For 14 films that contain nitrogen, PBE calculations in VASP yield the density of states near the Fermi level and work function shown in the table.

```
crystal         crystal structure    film  DOS within 0.2 eV of the Fermi level (states/eV per atom)  work function (eV)
Ca2WN2(010)                  C2/m   5.2 Å                                                       0.53               2.711
Ti6CN5(010)                  C2/m   9.0 Å                                                       0.43               3.095
Nb4N5(001)                   I4/m   6.4 Å                                                       0.36               3.106
ZrTiN(010)                   Cmmm  15.4 Å                                                       0.83               3.315
Hf2Ti2CN(010)                Cmmm  11.4 Å                                                       0.82               3.450
Hf4CN3(010)                  C2/m   4.8 Å                                                       0.54               3.584
Nb2CN(010)                   C2/m   7.9 Å                                                       0.47               3.651
ZrTaN2(11-20)               P-6m2   6.1 Å                                                       0.47               3.818
Nb4CS2N(11-20)              P-3m1   8.3 Å                                                       0.57               3.950
VN(11-20)                 WC type   4.1 Å                                                       1.07               3.998
Nb3CN2(11-20)               P-6m2   7.5 Å                                                       0.63               4.030
VMoN2(10-10)                P-3m1   7.3 Å                                                       0.66               4.429
In2CN(11-20)                 R-3m   8.4 Å                                                       0.50               4.495
ZrTa2N3(10-10)              P-62m  18.3 Å                                                       0.35               4.760
```

The table shows no clear relation between the work function and the density of states near the Fermi level. VN(11-20) tops the table in density of states near the Fermi level with 1.07 states/eV per atom. ZrTa2N3(10-10) sits at the bottom with 0.35 states/eV per atom.